# Calculated longitudinal speed of sound and elastic constant C11 for crystals that contain potassium

Calculations with PET-OMAD-S in UPET 0.3.1 supplied the longitudinal speed of sound and elastic constant C11 for the 20 crystals that contain potassium listed here.

| crystal | structure | longitudinal speed of sound (km/s) | C11 (GPa) |
|---|---|---|---|
| K2TaVO6 | Fm-3m | 7.7 | 375.52 |
| KTaO3 | cubic perovskite | 7.1 | 428.95 |
| KMgF3 | cubic perovskite | 6.5 | 137.46 |
| KLaO2 | R-3m | 6.3 | 207.64 |
| KZnF3 | cubic perovskite | 5.6 | 134.14 |
| KLiO | I4/mmm | 4.8 | 42.63 |
| KF | rock salt | 4.6 | 66.08 |
| KC | I4_1/acd | 4.3 | 30.84 |
| KCu4S3 | P4/mmm | 3.9 | 88.88 |
| KLuS2 | R-3m | 3.8 | 68.04 |
| KSb2 | cubic Laves | 3.4 | 53.58 |
| KCu2Se2 | I4/mmm | 3.4 | 72.73 |
| KTcO4 | I4_1/a | 3.3 | 33.38 |
| RbKH2 | R-3m | 3.3 | 24.49 |
| KIn6Ag4 | P-6m2 | 3.2 | 79.74 |
| K2NiCl4 | P4/mmm | 3.1 | 29.11 |
| KZnSb | P4/nmm | 3.1 | 48.64 |
| CsKMgTe2 | P-4m2 | 2.9 | 30.12 |
| KLaTe2 | R-3m | 2.9 | 40.44 |
| KAu3Se2 | P-3m1 | 1.7 | 30.65 |

Among these crystals, K2TaVO6 has the highest longitudinal speed of sound, at 7.7 km/s, and KAu3Se2 the lowest, at 1.7 km/s. Crystals with a higher elastic constant C11 tend, on the whole, to have a higher longitudinal speed of sound as well. The tendency does not hold everywhere. For KIn6Ag4, the elastic constant C11 is 79.74 GPa, above the 30.84 GPa of KC, but the longitudinal speed of sound of KIn6Ag4, 3.2 km/s, is lower than that of KC, 4.3 km/s.